Numerical experiment: defect formation energy, maximum shift of a host atom and outward shift of the neighbours of point defects in crystals that contain selenium

The table lists the defect formation energy, maximum shift of a host atom and outward shift of the neighbours of 10 point defects in crystals that contain selenium, all calculated with SevenNet-0 in SevenNet.

| crystal | crystal structure | defect | defect formation energy (eV) | max. shift of a host atom (Å) | mean outward shift of neighbours (Å) |
|---|---|---|---|---|---|
| MgZnSe2 | P3m1 | Zn vacancy, cell of 35 atoms | 2.7 | 0.068 | 0.007 |
| Al2SeS | Pmn2_1 | Se-on-S antisite, cell of 32 atoms | 0.4 | 0.134 | 0.126 |
| LiBiSe2 | R-3m | Se-on-Bi antisite, cell of 28 atoms | 1.8 | 0.175 | -0.173 |
| PbSe | rock salt | Se vacancy, cell of 31 atoms | 0.3 | 0.099 | 0.099 |
| RbAuSe | Cmcm | Au-on-Se antisite, +1.6% biaxial strain in the (100) plane, cell of 24 atoms | 1.9 | 0.364 | -0.203 |
| BiSbTe2Se | – | Sb vacancy (next to 2 Se and 4 Te), sheet, cell of 19 atoms | 1.2 | 1.186 | -0.058 |
| SnPb4Se5 | R-3m | Sn-on-Pb antisite (site 1 of 2), cell of 30 atoms | 0.3 | 0.082 | -0.035 |
| Zn3Hg2Se5 | R3m | Zn-on-Hg antisite (site 2 of 2), cell of 30 atoms | -1.1 | 0.210 | -0.173 |
| WSe2 | – | Se vacancy, sheet, cell of 35 atoms | 1.4 | 0.099 | 0.027 |
| Na3CaLuSe4 | P-43m | Na-on-Ca antisite, cell of 36 atoms | 1.0 | 0.137 | -0.005 |

The outward shift of the neighbours and the maximum shift of a host atom broadly run against each other: crystals whose outward shift of the neighbours is larger mostly have a smaller maximum shift of a host atom. A departure from this is found for the Se-on-S antisite in Al2SeS and the Zn vacancy in MgZnSe2. Although the outward shift of the neighbours of the Se-on-S antisite in Al2SeS is larger (0.126 Å versus 0.007 Å), its maximum shift of a host atom is larger (0.134 Å versus 0.068 Å).